## Summary of mean nearest-neighbour distance, density and formation energy for crystals that contain platinum

For 12 crystals that contain platinum, the mean nearest-neighbour distance, density and formation energy were calculated with PBE, using Quantum ESPRESSO. The results are given in the table below. The mean atomic mass column follows from the chemical formula and does not depend on the calculations.

| crystal | mean nearest-neighbour distance (Å) | density (g/cm³) | formation energy (eV/atom) | mean atomic mass (u) |
|---|---|---|---|---|
| PdPt3 (Cu3Au type) | 2.7970 | 18.6 | -0.0223 | 173 |
| CrFePt2 (Pmmm) | 2.6989 | 14.7 | -0.2691 | 125 |
| TiPt (CsCl type) | 2.7509 | 12.6 | -0.7818 | 121 |
| Al2Pt (P4/mmm) | 2.5891 | 7.7 | -0.5898 | 83 |
| MnFe2Ni7Pt2 (Pmmm) | 2.5401 | 11.1 | -0.1706 | 81 |
| ZrTiPt2Si4 (Pm) | 2.5741 | 8.7 | -0.6263 | 80 |
| Na2PtAs2 (Cmcm) | 2.7537 | 5.7 | -0.4275 | 78 |
| NiPtSi2 (Pmn2_1) | 2.3652 | 9.3 | -0.5729 | 77 |
| PdPtRu2Si4 (Pm) | 2.4271 | 9.0 | -0.6449 | 77 |
| PtRhO4 (Cmmm) | 1.9886 | 9.1 | -0.6079 | 60 |
| Al4CoPt (I422) | 2.5541 | 6.6 | -0.5126 | 60 |
| CoNi2PtSi8 (Cm) | 2.3401 | 5.9 | -0.3998 | 50 |

In most cases, a larger mean nearest-neighbour distance goes together with a higher mean atomic mass. One exception: Na2PtAs2 has a larger mean nearest-neighbour distance than Al2Pt (2.7537 Å against 2.5891 Å), while the mean atomic mass of Na2PtAs2 is lower (78 u against 83 u). The mean nearest-neighbour distance ranges from 1.9886 Å for PtRhO4 to 2.7970 Å for PdPt3. The densities here are likely slightly too low, since PBE usually gives volumes a little larger than measured.